## Calculated formation energy, net spin moment per atom and degree of spin polarisation near the Fermi level of crystals that contain oxygen

Here we have calculated the formation energy, net spin moment per atom and degree of spin polarisation near the Fermi level for 7 crystals that contain oxygen, using PBEsol as the method and GPAW as the program, and collected the results in a table. The mean atomic mass is listed only for comparison, since it can be found from the formula without any calculation.

<table>
<tr><th>crystal</th><th>formation energy (eV/atom)</th><th>net moment per atom (μB)</th><th>mean atomic mass (u)</th><th>degree of spin polarisation (%)</th></tr>
<tr><td>NbVO4 (P-4m2)</td><td>-2.4270</td><td>0.329</td><td>35</td><td>84.8</td></tr>
<tr><td>Sr2TiCoO6 (P4/mmm)</td><td>-2.5058</td><td>0.157</td><td>38</td><td>87.6</td></tr>
<tr><td>Ce2BiO2 (I4/mmm)</td><td>-2.5938</td><td>0.203</td><td>104</td><td>89.5</td></tr>
<tr><td>Sr2HfRuO6 (C2/m)</td><td>-2.6421</td><td>0.200</td><td>55</td><td>93.0</td></tr>
<tr><td>VAlO3 (R-3)</td><td>-2.6204</td><td>0.400</td><td>25</td><td>99.7</td></tr>
<tr><td>TiFeO3 (R3c)</td><td>-2.2169</td><td>0.800</td><td>30</td><td>100.0</td></tr>
<tr><td>VMnB2O6 (R-3)</td><td>-2.1753</td><td>0.600</td><td>22</td><td>100.0</td></tr>
</table>

As a rule of thumb for this table, a higher degree of spin polarisation near the Fermi level mostly comes with a larger net spin moment per atom, even if not every pair of crystals follows it. Not every pair follows the trend, however. Sr2HfRuO6 has a higher degree of spin polarisation near the Fermi level than NbVO4, with 93.0 % compared with 84.8 %, but its net spin moment per atom of 0.200 μB is smaller than the 0.329 μB of NbVO4. The degree of spin polarisation near the Fermi level of VAlO3 (99.7 %) is almost equal to that of TiFeO3 (100.0 %), and yet their values of net spin moment per atom are clearly apart: 0.400 μB for VAlO3 and 0.800 μB for TiFeO3.

Calculations like these cannot tell us whether every one of these crystals can actually be made, and some of them exist only on paper.